**Data set of estimated Vickers hardness, band gap and entropy at 298 K for crystals that contain phosphorus**

The estimated Vickers hardness, band gap and entropy at 298 K given here for 12 crystals that contain phosphorus were obtained by calculation, using PBEsol as implemented in VASP 6.6.1.

| crystal | structure | estimated Vickers hardness (GPa) | band gap (eV) | entropy at 298 K (J/(K·mol of atoms)) |
|---|---|---|---|---|
| In3AsP2 | P3m1 | 4.6 | 0.1 | 34.68 |
| In2PN | P3m1 | 4.7 | 0.0 | 28.85 |
| AlGa2SbP2 | P3m1 | 5.8 | 0.0 | 29.17 |
| Al3As2P | P3m1 | 6.3 | 1.3 | 25.61 |
| Ga4SbP3 | P-43m | 6.8 | 0.3 | 29.59 |
| AlGa2P2N | I-4m2 | 8.5 | 0.6 | 22.53 |
| Al3P2N | Cmc2_1 | 8.5 | 1.8 | 17.98 |
| Al3BP4 | P-43m | 8.7 | 1.0 | 18.77 |
| Ga3BP4 | P-43m | 9.8 | 1.1 | 22.30 |
| Ga2PN | P-4m2 | 10.0 | 0.0 | 22.49 |
| B4P3N | Cm | 24.2 | 0.3 | 9.56 |
| BP | zinc blende | 24.7 | 1.1 | 9.98 |

- Of all crystals in the table, BP has the highest estimated Vickers hardness (24.7 GPa) and In3AsP2 the lowest (4.6 GPa).
- There is a tendency, with some exceptions, for the entropy at 298 K to be lower in crystals where the estimated Vickers hardness is higher.
- Compare Ga2PN with Al3P2N. Although Ga2PN has the higher estimated Vickers hardness (10.0 GPa, against 8.5 GPa for Al3P2N), its entropy at 298 K of 22.49 J/(K·mol of atoms) is higher than the 17.98 J/(K·mol of atoms) of Al3P2N.
- Among the crystals, 4 contain boron. Their mean estimated Vickers hardness is 16.9 GPa, compared with 6.9 GPa for the others.